## Point defects in crystals that contain oxygen: gap between filled and empty levels and change in volume per atom

For 10 point defects in crystals that contain oxygen, we calculated gap between filled and empty levels and change in volume per atom with PBEsol in VASP. The results are in the table.

```
crystal      crystal structure                      defect  gap between filled and empty levels (eV)  change in volume (%)
Sr2HfSnO6                 I4/m  Pb-doped, cell of 40 atoms                                      2.95                   1.2
Sr5CdO6                   Pmmm  Pb-doped, cell of 24 atoms                                      1.57                   0.2
MgZnO2                     R3m  Li-doped, cell of 32 atoms                                      0.00                  -0.9
GaInO3                     R-3                    12.5% Pb                                      0.00                   3.3
AlInO3                     R32  Zn-doped, cell of 40 atoms                                      0.00                  -1.2
Mg2Zn3Cd3O8               P3m1                      25% Au                                      0.00                   1.4
YH3O3                     P6_3  La-doped, cell of 28 atoms                                      3.96                   4.2
HfSn3O8                   Pmmm  Zr-doped, cell of 24 atoms                                      1.77                   0.6
ZnSiO3                     R3m                     4.76% N                                      0.64                   0.0
Sr2ZrTiO6                 I4/m                     8.33% F                                      0.00                   1.3
```

Of the crystals, 3 contain zinc. Their mean gap between filled and empty levels is 0.21 eV, against 1.46 eV for the others. Knowing the change in volume per atom of a crystal here does not tell much about its gap between filled and empty levels.